For 8 films that contain nickel, the table gives mean nearest-neighbour distance and surface energy as calculated with EAM in LAMMPS.

```
crystal	crystal structure	film	mean nearest-neighbour distance (Å)	surface energy (J/m²)
Al3Ni(111)	Cu3Au type	8.9 Å	2.617	1.3
NiPt(110)	P4/mmm	11.4 Å	2.570	2.5
CoNi2Cu2(110)	I4/mmm	6.9 Å	2.486	1.8
Ni6Pt(11-20)	R-3m	6.4 Å	2.473	2.2
Fe4Ni(001)	I4/mmm	7.1 Å	2.460	1.7
Fe5Ni(100)	Cmmm	6.0 Å	2.452	1.5
FeNi2(001)	P2/m	12.1 Å	2.438	1.7
Fe3Ni2(010)	Fmmm	3.8 Å	2.425	1.6
```

In this table, mean nearest-neighbour distance and surface energy show no clear relation. The largest mean nearest-neighbour distance in the table belongs to Al3Ni(111), 2.617 Å, the smallest to Fe3Ni2(010), 2.425 Å.